Crystals of three elements: calculated effective electron masses

The following values of effective electron masses were obtained from LDA calculations in CP2K for 12 crystals of three elements. The crystal structures had been relaxed with r2SCAN+D3(BJ) before these calculations. The mean atomic mass is not a result of the calculations, but follows directly from the formula.

```
crystal           mean atomic mass (u)  electron mass (mₑ)
MgSn3O4 (I4mm)                    55.6                0.46
MgSn5O6 (P4mm)                    59.5                0.37
MgGeO3 (Pnma)                     29.0                0.37
ScB6N7 (Fmm2)                     14.8                0.67
ScB5N6 (P-62m)                    15.3                0.64
AlB5N6 (P-62m)                    13.8                0.95
B2PN (Amm2)                       16.7                0.44
AlB6N7 (Fmm2)                     13.6                0.53
Al3B5N8 (P-6m2)                   15.4                1.07
ZnH6C2 (P2_1/c)                   10.6                1.13
Bi2SeO5 (Aem2)                    72.1                0.58
ZnGe2H6 (P2_1/c)                  24.1                0.40
```

In most cases, the crystals with a higher mean atomic mass are those with a smaller effective electron mass. The tendency does not hold for every pair. For Al3B5N8, the mean atomic mass is higher than for AlB6N7 (15.4 u and 13.6 u), but the effective electron mass is larger (1.07 mₑ and 0.53 mₑ). Separating the 3 crystals that contain magnesium from the rest gives a mean effective electron mass of 0.40 mₑ for the former and 0.71 mₑ for the latter.